### Computed maximum gap near the Fermi level and defect formation energy for point defects in crystals that contain gallium

The table lists 11 point defects in crystals that contain gallium with their maximum gap near the Fermi level and defect formation energy. All values come from PBE calculations run in ABINIT.

| crystal | crystal structure | defect | max. gap near the Fermi level (eV) | defect formation energy (eV) |
|---|---|---|---|---|
| GaAlP2 | R3m | Ga interstitial, cell of 29 atoms | 0.80 | 3.5 |
| ScAlGa2O6 | Cm | O vacancy (next to 1 Ga and 2 Sc), cell of 29 atoms | 2.62 | 4.6 |
| Al5GaAs5P | Pm | F interstitial, cell of 25 atoms | 1.40 | -2.2 |
| GaN | wurtzite | N vacancy, +4.5% biaxial strain in the (0001) plane, cell of 35 atoms | 1.77 | 3.3 |
| Ga5InN6 | P3m1 | N vacancy (site 1 of 6), cell of 35 atoms | 0.85 | 3.4 |
| Al5GaAs4P2 | Cm | As-on-P antisite, cell of 36 atoms | 1.44 | 0.3 |
| Al2GaN3 | Cmc2_1 | Al-on-Ga antisite, cell of 24 atoms | 3.32 | -1.9 |
| AlGaO3 | C2/m | O vacancy (1-fold site), cell of 29 atoms | 1.99 | 5.4 |
| AlGaIn2O6 | R3 | In-on-Al antisite, cell of 40 atoms | 1.85 | 4.0 |
| AlGa4InN6 | P3m1 | Li interstitial, cell of 37 atoms | 1.12 | 1.0 |
| GaP | R-3m | P vacancy, cell of 27 atoms | 0.46 | 1.9 |

Put the defect formation energy next to the maximum gap near the Fermi level. No clear pattern shows up in this set. In the table, the O vacancy in AlGaO3 has the highest defect formation energy. That value is 5.4 eV. At the other end sits the F interstitial in Al5GaAs5P, with -2.2 eV. The defects carry no charge. Their energies are given for exchange of atoms with the pure elements.